Listed below are 6 point defects in crystals that contain magnesium with their outward shift of the neighbours and gap between filled and empty levels. All values were calculated with PBEsol in Quantum ESPRESSO.

| crystal | crystal structure | defect | mean outward shift of neighbours (Å) | gap between filled and empty levels (eV) |
|---|---|---|---|---|
| MgGa2O4 | spinel | Mg-on-Ga antisite, cell of 28 atoms | 0.1 | 0.0 |
| MgZnCd2O4 | P3m1 | Cd-on-Mg antisite, cell of 32 atoms | 0.2 | 0.0 |
| Li6MgF8 | Fm-3m | F vacancy (6-fold site), cell of 29 atoms | 0.1 | 0.8 |
| MgZn2O3 | P3m1 | O vacancy (site 5 of 6), cell of 35 atoms | -0.2 | 1.6 |
| MgGeO3 | C2/m | O vacancy (next to 3 Ge and 1 Mg), cell of 29 atoms | -0.1 | 2.6 |
| MgZnSi2O6 | R3 | Zn-on-Mg antisite, cell of 40 atoms | 0.0 | 4.5 |

A tendency can be seen for the outward shift of the neighbours to be smaller where the gap between filled and empty levels is larger. An exception is seen with the Zn-on-Mg antisite in MgZnSi2O6 and the O vacancy in MgZn2O3: the Zn-on-Mg antisite in MgZnSi2O6 has the larger gap between filled and empty levels (4.5 eV against 1.6 eV), yet its outward shift of the neighbours (0.0 Å) is larger than that of the O vacancy in MgZn2O3 (-0.2 Å).